This table lists the c-axis product of resistivity and mean free path and elastic constant C33 of 8 crystals that contain zirconium. All values were calculated with PBEsol in the unnamed code.

```
crystal           c-axis product of resistivity and mean free path (×10⁻¹⁶ Ω m²)  C33 (GPa)
Zr2Mo2CN (I-4m2)                                                           19.61      198.8
ZrTaCu2 (P-6m2)                                                            15.00      233.0
ZrHfCO (P3m1)                                                              13.31      394.8
ZrWN (P3m1)                                                                12.58      439.6
ZrVWC2 (R3m)                                                               15.09      455.8
ZrTaB2 (P4/mmm)                                                             9.65      492.7
ZrTiN2 (P4/mmm)                                                             6.30      601.1
ZrHfN2 (P4/mmm)                                                             6.54      613.2
```

As a rule, the elastic constant C33 is lower where the c-axis product of resistivity and mean free path is larger. This is a tendency, not a strict law. ZrVWC2 and ZrHfCO go against this tendency. ZrVWC2 has the larger c-axis product of resistivity and mean free path of the two (15.09 ×10⁻¹⁶ Ω m² against 13.31 ×10⁻¹⁶ Ω m²), yet its elastic constant C33 (455.8 GPa) is higher than that of ZrHfCO (394.8 GPa).